The following table contains the calculated density of states near the Fermi level and maximum atomic spin moment for 17 films that contain manganese. All values were obtained with PBE in FLEUR MaX-R8.1. Before the properties were calculated, each structure had been relaxed at the PBEsol level.

\begin{tabular}{lrrrr}
\hline
crystal & crystal structure & film & DOS within 0.2 eV of the Fermi level (states/eV per atom) & max. spin moment of an atom (μB) \\
\hline
Mn2Co3Ni3(111) & – & 8 Å, Co at the surface & 1.244 & 3.205 \\
MnZn(110) & CsCl type & 6.2 Å & 0.837 & 3.350 \\
MnNi3(111) & Cu3Au type & 4.0 Å & 1.147 & 3.506 \\
Mn2Fe3Rh5(110) & – & 10 Å, Mn at the surface & 0.968 & 3.768 \\
Mn2AlInGe2(001) & – & 12 Å, In at the surface & 0.480 & 1.846 \\
MnGa(110) & P4/mmm & 15.1 Å & 0.602 & 3.029 \\
BaMn2SbP(101) & – & 7 Å, Sb at the surface & 0.761 & 2.890 \\
MnS(001) & – & 12 Å, Mn at the surface & 0.606 & 3.954 \\
MnMo(010) & Cmmm & 12.7 Å & 1.104 & 2.143 \\
MnFe3Co(100) & – & 11 Å, Mn at the surface & 1.008 & 3.168 \\
MnPt3(111) & Cu3Au type & 4.5 Å & 1.102 & 3.967 \\
Mn2Ni3Pd3(111) & – & 8 Å, Pd at the surface & 1.070 & 3.432 \\
MnNi2Sb(110) & Heusler & 4.2 Å & 0.754 & 3.720 \\
BaMn2Sb2(101) & I4/mmm & 4.2 Å & 0.789 & 3.276 \\
Mn3Cd2S5(001) & – & 12 Å, Cd at the surface & 0.440 & 3.895 \\
Mn2AlGaGe2(001) & – & 12 Å, Ga at the surface & 0.472 & 2.098 \\
MnCoNiPd(110) & – & 8 Å, Co at the surface & 1.031 & 3.438 \\
\hline
\end{tabular}

In this set of crystals, the maximum atomic spin moment varied without any apparent dependence on the density of states near the Fermi level. With 1.104 states/eV per atom and 1.102 states/eV per atom, MnMo(010) and MnPt3(111) hardly differed in density of states near the Fermi level. Their maximum atomic spin moment, however, was 2.143 μB and 3.967 μB. Among these crystals, the maximum atomic spin moment reached its maximum of 3.967 μB for MnPt3(111) and its minimum of 1.846 μB for Mn2AlInGe2(001).